## Crystals that contain chlorine: minimum direct gap and effective electron mass

For 16 crystals that contain chlorine, the minimum direct gap and effective electron mass were calculated with VASP 6.6.1 at the PBEsol level and are given in the table.

| crystal | minimum direct gap (eV) | electron mass (mₑ) |
|---|---|---|
| LiClO4 (Cmcm) | 6.05 | 0.83 |
| Li4BrCl3 (C2/m) | 5.50 | 0.44 |
| CsSrCl3 (Cm) | 5.15 | 0.41 |
| Cs5Br4Cl (I4/m) | 4.36 | 0.37 |
| Rb6Br5Cl (C2/m) | 4.14 | 0.31 |
| Cs2LiAgCl4 (P4mm) | 3.30 | 0.38 |
| CaMgCl4 (P4/mmm) | 3.23 | 0.42 |
| KYCd2Cl8 (Cm) | 3.14 | 0.52 |
| NaICl2O2 (Cmcm) | 2.91 | 0.95 |
| BaCdC2S2N2Cl2 (Pm) | 2.52 | 0.71 |
| CsKAgSbCl6 (P4/nmm) | 2.01 | 0.35 |
| K2TeI3Cl3 (R3m) | 1.96 | 0.43 |
| CdBiS2Cl (Pnma) | 1.91 | 0.41 |
| KAuCl4 (P2_1/c) | 1.38 | 0.85 |
| Sr2SbCl (P3m1) | 1.23 | 0.28 |
| CsSr2AsCl2 (P-6m2) | 0.48 | 0.26 |

- The effective electron mass is largest for NaICl2O2 (0.95 mₑ) and smallest for CsSr2AsCl2 (0.26 mₑ).
- The values show no clear connection between effective electron mass and minimum direct gap.
- Averaged over the 3 crystals that contain strontium, the effective electron mass is 0.32 mₑ, compared with 0.54 mₑ for the remaining crystals.